**Tabulated work function and density of states near the Fermi level of films with (110) faces that contain gold**

The table below lists the work function and density of states near the Fermi level of 6 films with (110) faces that contain gold, calculated with HSE06 in the unnamed plane-wave code. Before these calculations, all structures were relaxed with r2SCAN.

| crystal | crystal structure | film | work function (eV) | DOS within 0.2 eV of the Fermi level (states/eV per atom) |
|---|---|---|---|---|
| Zr4AgAu(110) | P4/mmm | 4.6 Å | 4.013 | 0.95 |
| Ta8Au(110) | I4/mmm | 13.6 Å | 4.820 | 0.78 |
| V8Au(110) | I4/mmm | 6.3 Å | 4.648 | 0.83 |
| Sc3AuRu2(110) | P4/mmm | 9.2 Å | 3.968 | 0.50 |
| Ag8Au(110) | I4/mmm | 18.2 Å | 4.126 | 0.22 |
| Nb8Au(110) | I4/mmm | 13.7 Å | 4.482 | 0.85 |

Of all entries, Ta8Au(110) shows the largest work function and Sc3AuRu2(110) the smallest, with values of 4.820 eV and 3.968 eV. The values in the table reveal no clear connection between work function and density of states near the Fermi level.